Results for films that contain oxygen: band gap and electron affinity

Listed below are 8 films that contain oxygen with their band gap and electron affinity. All values were computed with PBE using Quantum ESPRESSO 7.5. All structures had been relaxed with PBEsol before these calculations.

<table>
<tr><th>crystal</th><th>crystal structure</th><th>film</th><th>band gap (eV)</th><th>electron affinity (eV)</th></tr>
<tr><td>Sn3Se2O4(001)</td><td>–</td><td>8 Å, Se at the surface</td><td>0.668</td><td>5.23</td></tr>
<tr><td>TiO2(10-11)</td><td>P3_221</td><td>3.9 Å</td><td>2.709</td><td>4.73</td></tr>
<tr><td>Mg2SnO4(010)</td><td>Pbam</td><td>14.7 Å</td><td>3.077</td><td>3.63</td></tr>
<tr><td>Sc2O3(0001)</td><td>P-3m1</td><td>11.1 Å</td><td>3.915</td><td>3.05</td></tr>
<tr><td>ZrHfO4(010)</td><td>P2_1/m</td><td>5.4 Å</td><td>3.109</td><td>2.67</td></tr>
<tr><td>Ta2ZnO6(001)</td><td>C2</td><td>17.5 Å</td><td>3.915</td><td>2.09</td></tr>
<tr><td>HfO2(100)</td><td>P4_2/nmc</td><td>7.1 Å</td><td>3.740</td><td>1.97</td></tr>
<tr><td>MgO(001)</td><td>–</td><td>8 Å, Mg at the surface</td><td>3.606</td><td>1.62</td></tr>
</table>

Where the electron affinity is larger, the band gap is mostly smaller. Sc2O3(0001) and MgO(001) depart from this. Sc2O3(0001) has the larger electron affinity (3.05 eV against 1.62 eV), yet its band gap is larger (3.915 eV against 3.606 eV).